Comparing elastic constant C44, transverse speed of sound, Young's modulus and elastic constant C33 among crystals of four elements

For 12 crystals of four elements, we collect here the elastic constant C44, transverse speed of sound, Young's modulus and elastic constant C33 as calculated with SevenNet-l3i5 using SevenNet 0.13.0.

| crystal | C44 (GPa) | transverse speed of sound (km/s) | Young's modulus (GPa) | C33 (GPa) |
|---|---|---|---|---|
| VWCN (P3m1) | 130.62 | 3.822 | 414.67 | 696 |
| Ti3Co3Si2Ge (P-62m) | 82.69 | 3.268 | 175.97 | 248 |
| GaB3Sb2P2 (R3m) | 48.90 | 3.253 | 135.29 | 205 |
| SrHf2SnO6 (P4/mmm) | 58.30 | 3.220 | 206.28 | 319 |
| MnFeCo3Ni3 (P4mm) | 125.90 | 3.017 | 199.62 | 180 |
| ZrTiCo2O6 (R3) | 36.85 | 2.929 | 122.05 | 196 |
| K2TaNbS6 (P4/mmm) | 21.88 | 2.852 | 83.74 | 148 |
| TiAl2W3C2 (P3m1) | 61.50 | 2.468 | 170.09 | 284 |
| Ta3W3C2N (P3) | 100.13 | 2.198 | 209.42 | 331 |
| MgPbSeS (R3m) | 30.42 | 2.109 | 67.74 | 88 |
| BeCd2Se2S (I-4m2) | 23.88 | 1.991 | 51.63 | 86 |
| AlInBiP (P3m1) | 16.84 | 1.880 | 48.77 | 104 |

The Young's modulus and the transverse speed of sound tend to rise together, with a higher Young's modulus generally accompanied by a higher transverse speed of sound. Not every crystal follows this pattern. Compare Ta3W3C2N and GaB3Sb2P2, whose Young's modulus values are 209.42 GPa and 135.29 GPa, respectively. Although the Young's modulus of Ta3W3C2N is higher, its transverse speed of sound (2.198 km/s) is lower than that of GaB3Sb2P2 (3.253 km/s). Among these crystals, VWCN has the highest transverse speed of sound at 3.822 km/s, while AlInBiP has the lowest at 1.880 km/s. The mean transverse speed of sound is 2.317 km/s among the 3 crystals that contain sulfur and 2.895 km/s among the rest.